Crystals of space group P6_3/mmc, with mean nearest-neighbour distance and density

Given below are mean nearest-neighbour distance and density of 7 crystals of space group P6_3/mmc, as calculated with PBEsol using the unnamed plane-wave code. The mean atomic mass column is fixed by composition and is not a result of the calculations.

| crystal | mean atomic mass (u) | mean nearest-neighbour distance (Å) | density (g/cm³) |
|---|---|---|---|
| Ti3AlC2 | 32 | 2.2158 | 4.33 |
| Nb4CoS8 | 53 | 2.3576 | 5.34 |
| CaCuAs | 60 | 2.6181 | 5.12 |
| Zr2GaC | 66 | 2.4511 | 6.61 |
| ZrNi2Sn | 82 | 2.5968 | 8.73 |
| KBa3 | 113 | 4.3520 | 3.03 |
| SnPb3 | 185 | 3.3925 | 10.60 |

Of all entries, KBa3 has the largest mean nearest-neighbour distance (4.3520 Å) and Ti3AlC2 the smallest (2.2158 Å). A larger mean nearest-neighbour distance mostly goes with a higher mean atomic mass here. Compare CaCuAs (mean nearest-neighbour distance 2.6181 Å, mean atomic mass 60 u) with Zr2GaC (mean nearest-neighbour distance 2.4511 Å, mean atomic mass 66 u). CaCuAs has the larger mean nearest-neighbour distance, yet the lower mean atomic mass.